**Calculated density of states near the Fermi level and work function for films that contain strontium**

The table below lists the density of states near the Fermi level and work function of 10 films that contain strontium, all calculated with PBEsol in VASP 6.6.1.

| crystal | crystal structure | film | DOS within 0.2 eV of the Fermi level (states/eV per atom) | work function (eV) |
|---|---|---|---|---|
| SrCaLi4(10-10) | – | 11 Å, Sr at the surface | 0.784 | 2.589 |
| Sr2GaSnP2(100) | – | 9 Å, Ga at the surface | 0.257 | 3.199 |
| SrGaCu2(11-20) | R-3m | 8.4 Å | 0.676 | 3.610 |
| SrBi3(111) | Cu3Au type | 14.4 Å | 0.610 | 3.705 |
| Sr2Ca3Al5Si5(11-20) | – | 10 Å, Sr at the surface | 0.466 | 3.728 |
| BaSr(010) | Cmmm | 13.4 Å | 1.188 | 2.595 |
| SrAl4(100) | – | 11 Å, Al at the surface | 0.390 | 3.729 |
| SrSi2(11-20) | R-3m | 7.8 Å | 0.491 | 2.958 |
| SrHf5(110) | P2/m | 5.6 Å | 1.194 | 2.680 |
| SrLa3Si4(001) | – | 12 Å, Sr at the surface | 0.829 | 3.062 |

The work function and the density of states near the Fermi level run roughly against each other in this table, in that a larger work function usually comes with a lower density of states near the Fermi level. Comparing SrGaCu2(11-20) and SrSi2(11-20) shows an exception. The work function is larger for SrGaCu2(11-20) (3.610 eV) than for SrSi2(11-20) (2.958 eV). The density of states near the Fermi level, however, is higher for SrGaCu2(11-20) (0.676 states/eV per atom) than for SrSi2(11-20) (0.491 states/eV per atom). SrCaLi4(10-10) and BaSr(010) have almost the same work function (2.589 eV and 2.595 eV), but their density of states near the Fermi level differs clearly: 0.784 states/eV per atom against 1.188 states/eV per atom. The work function is largest for SrAl4(100) and smallest for SrCaLi4(10-10), at 3.729 eV and 2.589 eV respectively.